Table of mean nearest-neighbour distance, density and band gap for crystals of space group Cm

Mean nearest-neighbour distance, density and band gap were calculated for 7 crystals of space group Cm with PBE in GPAW 26.7.0 and are collected below. Mean atomic mass: taken from the formula, not computed.

| crystal | mean nearest-neighbour distance (Å) | mean atomic mass (u) | density (g/cm³) | band gap (eV) |
|---|---|---|---|---|
| InB2Bi2As | 2.303 | 104.89 | 7.6 | 0.000 |
| Zn4B3SbO10 | 1.582 | 31.98 | 4.4 | 2.304 |
| Na3Tl2Ag3Se4 | 2.761 | 93.10 | 5.5 | 1.114 |
| Ta3Si5Ge | 2.697 | 83.99 | 9.2 | 0.000 |
| Cd4B3SbO10 | 1.653 | 42.43 | 5.5 | 1.762 |
| Si4GeC5 | 1.904 | 24.50 | 3.7 | 1.417 |
| SiGe7 | 2.463 | 67.06 | 4.8 | 0.000 |

Crystals that contain germanium: 3, mean band gap 0.472 eV. All others: mean 1.295 eV. Where the mean nearest-neighbour distance is larger, the band gap is mostly smaller. Na3Tl2Ag3Se4 vs InB2Bi2As: the mean nearest-neighbour distance of Na3Tl2Ag3Se4 is larger (2.761 Å vs 2.303 Å), its band gap larger (1.114 eV vs 0.000 eV). Contrary to the trend.

Measured band gaps are usually larger than those from PBE.